The table lists the maximum atomic spin moment and formation energy of 8 crystals that contain arsenic, calculated with PBE in VASP 6.6.1. No calculation is involved in the mean atomic mass, which follows from the composition given by the formula.

| crystal | max. spin moment of an atom (μB) | formation energy (eV/atom) | mean atomic mass (u) |
|---|---|---|---|
| NbCr2As12 (C2/c) | 1.54 | -0.12 | 73.06 |
| LuCo4As2 (Pmn2_1) | 0.79 | -0.49 | 80.08 |
| VMn3As3 (C2/m) | 3.10 | -0.23 | 62.93 |
| Cd2Ni3Si3As6 (I-43m) | 0.00 | 0.02 | 66.76 |
| MnAsP4 (Pna2_1) | 0.00 | 0.01 | 42.29 |
| Mn3As2P10 (P2_1/c) | 1.27 | -0.25 | 41.63 |
| FeRh3AsP2 (Pnma) | 0.00 | -0.52 | 71.64 |
| Fe3NiSbAs7 (Pm) | 0.58 | -0.21 | 72.70 |

In this set of crystals, maximum atomic spin moment and formation energy appear to be unrelated.